# Crystals that contain barium, mean nearest-neighbour distance and density from calculation

The table lists the mean nearest-neighbour distance and density of 21 crystals that contain barium, calculated with PET-MAD-S 1.6 in UPET. The mean atomic mass column is obtained from composition alone, not from the calculations.

| crystal | mean nearest-neighbour distance (Å) | mean atomic mass (u) | density (g/cm³) |
|---|---|---|---|
| BaSrTi2O6 (Imm2) | 2.061 | 42 | 5.545 |
| Ba3ZrTi2O9 (Pmm2) | 2.119 | 50 | 6.022 |
| BaTi2PbO6 (Fm-3m) | 2.144 | 54 | 7.166 |
| Ba4Nb2O9 (P6_3/m) | 2.156 | 59 | 5.494 |
| Ba2TaInO6 (P4/mmm) | 2.181 | 67 | 7.676 |
| Ba3NiO4 (I4/mmm) | 2.212 | 67 | 6.420 |
| BaBiO3 (R-3) | 2.259 | 79 | 7.927 |
| BaZrO3 (cubic perovskite) | 2.275 | 55 | 6.188 |
| BaNiS2 (P4/nmm) | 2.522 | 65 | 4.998 |
| BaHgGeSe4 (Ama2) | 2.532 | 104 | 5.606 |
| BaAg2SnSe4 (I222) | 2.667 | 98 | 5.734 |
| Ba2Si3Ge (Imm2) | 2.683 | 72 | 4.532 |
| Ba2MgI2Cl4 (I4/mmm) | 2.687 | 77 | 3.451 |
| Ba4Cu4SbAsP2 (Imm2) | 2.767 | 89 | 5.817 |
| BaP2 (P6/mmm) | 2.795 | 66 | 4.481 |
| Ba3WSe6 (Fm-3m) | 2.817 | 107 | 5.422 |
| BaNa4S2Br2 (P4/mmm) | 2.826 | 50 | 2.654 |
| BaLaAg10 (Pmmm) | 2.885 | 113 | 8.386 |
| Ba2MgBr6 (P-3m1) | 3.020 | 86 | 4.203 |
| BaSb2 (P2_1/m) | 3.127 | 127 | 5.822 |
| Ba4AlSn3 (Pmm2) | 3.274 | 117 | 4.935 |

Among the listed crystals, mean nearest-neighbour distance is largest for Ba4AlSn3 (3.274 Å) and smallest for BaSrTi2O6 (2.061 Å). The data show a general trend of mean atomic mass rising with mean nearest-neighbour distance. BaNa4S2Br2 deviates from this trend: its mean nearest-neighbour distance (2.826 Å) exceeds that of BaBiO3 (2.259 Å), yet its mean atomic mass (50 u) is lower than that of BaBiO3 (79 u). A second exception is BaP2 against BaHgGeSe4: the mean nearest-neighbour distance of BaP2 is larger (2.795 Å against 2.532 Å), yet its mean atomic mass is lower (66 u against 104 u).